## Minimum direct gap, mean nearest-neighbour distance and formation energy across crystals of four elements

Here are calculated minimum direct gap, mean nearest-neighbour distance and formation energy for 9 crystals of four elements. The calculations were done with PBEsol in VASP 6.6.1. The mean atomic mass needs no calculation and follows directly from each formula.

```
crystal,minimum direct gap (eV),mean nearest-neighbour distance (Å),formation energy (eV/atom),mean atomic mass (u)
Ta2CuAgO6 (R32),0.80,2.024,-2.05,63
AlGa3TlP5 (R3m),0.58,2.374,-0.28,60
CaSn2PbO6 (Amm2),2.55,2.134,-1.93,58
Al2Ga5BiO12 (R3),2.58,1.936,-2.09,40
Sc3In2BN6 (P3m1),1.08,2.178,-0.71,38
Mg2ZnCdO4 (P4/mmm),2.20,2.201,-1.92,36
YScAlN3 (P2/c),0.29,2.170,-1.61,34
Li2TaPO6 (R3),4.03,1.791,-2.44,32
Al2Ga3BN6 (Cm),2.97,1.796,-0.88,30
```

On the whole, minimum direct gap falls as mean nearest-neighbour distance rises in this table, with some exceptions. Mg2ZnCdO4 does not fit the trend. Compared with Ta2CuAgO6, its mean nearest-neighbour distance is larger (2.201 Å against 2.024 Å), while its minimum direct gap is larger (2.20 eV against 0.80 eV). Of all entries, Li2TaPO6 has the largest minimum direct gap, at 4.03 eV, and YScAlN3 has the smallest, at 0.29 eV. Of the entries, 5 contain oxygen. Their mean minimum direct gap is 2.43 eV, while the other crystals come to 1.23 eV.

These calculations say nothing about whether every crystal listed here can actually be made, and some are known only on paper.